Table of electron affinity and ionisation energy for films with (100) faces

The table lists the electron affinity and ionisation energy of 9 films with (100) faces, calculated with r2SCAN in the unnamed plane-wave code.

| crystal | crystal structure | film | electron affinity (eV) | ionisation energy (eV) |
|---|---|---|---|---|
| TiO2(100) | C2/m | 17.3 Å | 4.612 | 7.8 |
| Mg2AlAgS4(100) | I-42m | 5.7 Å | 4.314 | 6.3 |
| ZnCd2Se2S(100) | I-4m2 | 10.5 Å | 4.114 | 5.9 |
| ZrTiO4(100) | Pmma | 9.7 Å | 4.055 | 6.7 |
| Ga2InAs3(100) | I-4m2 | 4.2 Å | 3.802 | 5.3 |
| Si3Sn(100) | C2/m | 6.6 Å, H-capped | 3.483 | 4.9 |
| Y10S2O13(100) | – | 11 Å, S at the surface | 2.890 | 5.6 |
| Sc3Al2N5(100) | C2/m | 6.9 Å | 2.765 | 4.6 |
| ThSO(100) | P4/nmm | 7.9 Å | 2.588 | 5.2 |

The highest ionisation energy in the table is found for TiO2(100), with 7.8 eV. The lowest ionisation energy is that of Sc3Al2N5(100), with 4.6 eV. A larger electron affinity is mostly accompanied by a higher ionisation energy in this table. Although the electron affinity of Mg2AlAgS4(100) (4.314 eV) is larger than that of ZrTiO4(100) (4.055 eV), the ionisation energy of Mg2AlAgS4(100) (6.3 eV) is lower than that of ZrTiO4(100) (6.7 eV).